The band gaps of 8 crystals of space group P-4m2 that contain nitrogen were computed at the PBEsol level with FLEUR MaX-R8.1. The table below collects the results. These calculations started from structures that had already been relaxed with r2SCAN. The mean atomic mass required no calculation. It was determined from the formula of each crystal.

```
crystal,band gap (eV),mean atomic mass (u)
Pt2BrN,0.00,121.0
GaAs3N4,0.00,43.8
GaIn3N4,0.00,58.8
Al3BP2N2,0.26,22.7
YGaN2,0.34,46.7
InAlN2,1.10,42.5
B2PN,1.10,16.7
GaBN2,3.03,27.1
```

A higher mean atomic mass generally went together with a smaller band gap. Against this tendency, the band gap of InAlN2 (1.10 eV) was larger than that of Al3BP2N2 (0.26 eV), even though its mean atomic mass was higher (42.5 u against 22.7 u). The 3 crystals that contain boron had a mean band gap of 1.46 eV, the others one of 0.29 eV.